Density of states near the Fermi level, distance to the site's neighbours and change in volume per atom for a set of point defects in crystals that contain sulfur

For this part of the work we calculated the density of states near the Fermi level, distance to the site's neighbours and change in volume per atom of 14 point defects in crystals that contain sulfur, using PBEsol as implemented in VASP 6.6.1, and the results are collected in the table below.

| crystal | crystal structure | defect | DOS within 0.4 eV of the Fermi level (states/eV per atom) | mean distance to neighbours (Å) | change in volume (%) |
|---|---|---|---|---|---|
| Rh3Bi2S2 | C2/m | 12.5% Sn | 0.50 | 2.813 | −0.654 |
| YS | rock salt | 25% Se | 0.43 | 2.760 | 3.473 |
| Nb4MnC2S4 | P2/m | 12.5% Br | 0.40 | 2.716 | 6.856 |
| NaCu4S4 | P-3m1 | 25% Cl | 0.69 | 2.606 | 11.052 |
| NiS2 | Pa-3 | 12.5% Sn | 0.67 | 2.606 | 6.235 |
| Co3Sn2S2 | R-3m | Ge-doped, cell of 28 atoms | 0.55 | 2.533 | −1.267 |
| CuS | P4_2/mmc | Ag-doped, cell of 32 atoms | 0.38 | 2.456 | 1.389 |
| NiS | NiAs type | 5.56% Cu | 0.70 | 2.424 | 0.690 |
| CuAsS | Pnma | 12.5% Zn | 0.13 | 2.375 | 1.190 |
| Co2NiS4 | spinel | Au-doped, cell of 28 atoms | 0.51 | 2.333 | 3.145 |
| Cr4FeCuS8 | F-43m | 6.25% P | 0.56 | 2.290 | −0.278 |
| Co2CuS4 | spinel | 25% Si | 0.46 | 2.279 | 2.231 |
| Co9S8 | Fm-3m | P-doped, cell of 34 atoms | 0.41 | 2.212 | −0.107 |
| Ni3S4 | Fd-3m | Mn-doped, cell of 28 atoms | 0.58 | 2.085 | −0.357 |

The density of states near the Fermi level ranges from 0.13 states/eV per atom for CuAsS with 12.5% Zn up to 0.70 states/eV per atom for NiS with 5.56% Cu. The density of states near the Fermi level and the change in volume per atom do not appear to be connected in any clear way for these crystals. Although the density of states near the Fermi level of NaCu4S4 with 25% Cl (0.69 states/eV per atom) is very close to that of NiS with 5.56% Cu (0.70 states/eV per atom), the two differ clearly in change in volume per atom, with 11.052 % against 0.690 %. If we group together the 4 crystals that contain nickel, their mean density of states near the Fermi level comes to 0.61 states/eV per atom, while the other crystals average 0.45 states/eV per atom.